Runs in GPAW with LDA gave the change in volume per atom, density of states near the Fermi level and distance to the site's neighbours of the 14 point defects in crystals that contain tin listed in the table.

| crystal | crystal structure | defect | change in volume (%) | DOS within 0.4 eV of the Fermi level (states/eV per atom) | mean distance to neighbours (Å) |
|---|---|---|---|---|---|
| Ge3Sn | Pmn2_1 | 8.33% B | -6.4 | 0.2 | 2.1223 |
| SnO | P4/nmm | 25% Sb, +0.5% biaxial strain in the (001) plane | -3.4 | 0.2 | 2.1646 |
| NbSnS2 | P6_3/mmc | 25% O | -8.6 | 0.3 | 2.1692 |
| TiCo2Sn | Heusler | 25% Mo | 0.6 | 0.9 | 2.5674 |
| SiGe2Sn | P3m1 | 25% As, +2% biaxial strain in the (0001) plane | -0.5 | 0.3 | 2.5904 |
| IrSn2 | fluorite | 12.5% Ge | -2.3 | 0.4 | 2.6204 |
| SiGeSn2 | Pmm2 | 12.5% As, +0.5% biaxial strain in the (001) plane | -1.0 | 0.2 | 2.6315 |
| Si2GeSn | P3m1 | 12.5% Bi | 0.8 | 0.1 | 2.6617 |
| Mg2SnPCl3 | P4/mmm | Si-doped, cell of 28 atoms | 0.6 | 0.1 | 2.6705 |
| HfSnTeSe3 | P3m1 | 16.7% Cl | 1.0 | 0.3 | 2.8300 |
| AgAuPd4Sn4 | Pm | 25% Sb | 0.7 | 0.3 | 2.8657 |
| NbSnS4 | P-3m1 | 25% Sb | 8.9 | 0.4 | 2.8929 |
| Zr3Ag3Sn2 | P4mm | 25% Al | -1.8 | 0.5 | 2.9272 |
| Ag3Sn | P-6m2 | 25% Bi | 2.6 | 0.3 | 3.0454 |

In most cases, a crystal with a larger change in volume per atom also showed a larger distance to the site's neighbours. Si2GeSn with 12.5% Bi and Zr3Ag3Sn2 with 25% Al were one exception. Although Si2GeSn with 12.5% Bi had the larger change in volume per atom (0.8 %, against -1.8 % for Zr3Ag3Sn2 with 25% Al), its distance to the site's neighbours of 2.6617 Å was smaller than the 2.9272 Å of Zr3Ag3Sn2 with 25% Al. NbSnS4 with 25% Sb came out with the largest change in volume per atom (8.9 %), while NbSnS2 with 25% O had the smallest change in volume per atom (-8.6 %).